# Crystals that contain molybdenum: band gap and effective electron mass

For 6 crystals that contain molybdenum, the table gives the band gap and effective electron mass as calculated with PBE in CP2K 2026.2. A relaxation with rVV10 provides the crystal structures for these calculations. Unlike the other values, the mean atomic mass follows directly from the formula.

```
crystal     structure  band gap (eV)  electron mass (mₑ)  mean atomic mass (u)
CrMoO6         P2_1/m          1.347                 1.8                 30.49
WMoO6          P2_1/m          1.270                 0.6                 46.97
CrMo3O12           Pm          1.007                 1.6                 33.24
WMoTe4          P-6m2          0.848                 0.8                131.70
WMo3Te4Se4       Imm2          0.777                 0.6                108.16
WMo3Te6Se2       Imm2          0.704                 0.8                116.27
```

For band gap, the values run between 0.704 eV for WMo3Te6Se2 and 1.347 eV for CrMoO6. As a rule, where the mean atomic mass is higher, the band gap is smaller. Compare WMoO6 with CrMo3O12: WMoO6 has the higher mean atomic mass, 46.97 u against 33.24 u, while its band gap of 1.270 eV is larger than the 1.007 eV of CrMo3O12. The 3 crystals that contain tellurium have a mean band gap of 0.776 eV, the others one of 1.208 eV. PBE usually gives band gaps that are smaller than the measured values.